Table of net spin moments per atom for crystals of space group F-43m

Using GPAW with PBE, we calculated the net spin moments per atom for 16 crystals of space group F-43m. The table shows what came out. The geometries were not relaxed in this step, but earlier with PBEsol. The mean atomic mass in the table is not a result of the calculations. It follows directly from the formula.

```
crystal     net moment per atom (μB)  mean atomic mass (u)
Al4CdCuO8                      0.071                  29.4
TiNi4GeO8                      0.571                  34.5
NaLiMn4S8                      0.715                  36.2
MnCr4FeS8                      1.448                  41.1
Cr4CdFeS8                      1.136                  45.2
MnAlFeNi                       0.991                  49.1
Fe2NiSi                        1.127                  49.6
AlMo4S8                        0.061                  51.3
FeCoNi2                        1.372                  58.0
TaFeSnPbO6                     0.498                  65.9
AlCo4W                         0.208                  74.4
MnAlFePt                       1.012                  83.2
MnAlFeAu                       1.213                  83.7
InMo4Se8                       0.001                  87.0
TaCo4W                         0.096                 100.1
MnInNiAu                       1.014                 106.4
```

We see no clear link between the mean atomic mass and the net spin moment per atom among these crystals. Of the crystals in the table, MnCr4FeS8 has the largest net spin moment per atom, at 1.448 μB, and InMo4Se8 has the smallest net spin moment per atom, at 0.001 μB.

It is worth keeping in mind that such calculations cannot tell us whether each of these crystals can be made, and a few exist only on paper.